**Density and volume per atom of crystals of two elements**

We have now calculated the density and volume per atom for 10 crystals of two elements, using SevenNet-l3i5 in SevenNet 0.13.0, and the results are collected in the table. The mean atomic mass is given by the formula of each crystal and is not an output of the calculations.

```
crystal           density (g/cm³)  volume per atom (Å³)  mean atomic mass (u)
SnC (WC type)               7.186                 15.10                  65.4
Si11Ge (P3m1)               2.551                 20.69                  31.8
NiPd (R-3m)                10.212                 13.42                  82.6
LiZn (CsCl type)            4.051                 14.82                  36.2
PtTe (NiAs type)           12.006                 22.32                 161.3
Ga2O3 (Pbcn)                6.343                  9.81                  37.5
SnSb (Pmna)                 6.896                 28.95                 120.2
LaNi5 (P6/mmm)              8.403                 14.24                  72.1
SiPb (CsCl type)            8.150                 23.97                 117.6
FePb (P2_13)               11.596                 18.83                 131.5
```

The density is highest for PtTe and lowest for Si11Ge, with values of 12.006 g/cm³ and 2.551 g/cm³. Where the mean atomic mass is higher, the density is usually higher too. Compare SnSb with LaNi5. The mean atomic mass is higher for SnSb (120.2 u against 72.1 u), but the density of SnSb is lower (6.896 g/cm³ against 8.403 g/cm³). The lower density of SnSb comes entirely from how much space its atoms need. Its volume per atom is 28.95 Å³, against 14.24 Å³ for LaNi5, which outweighs the heavier atoms of SnSb.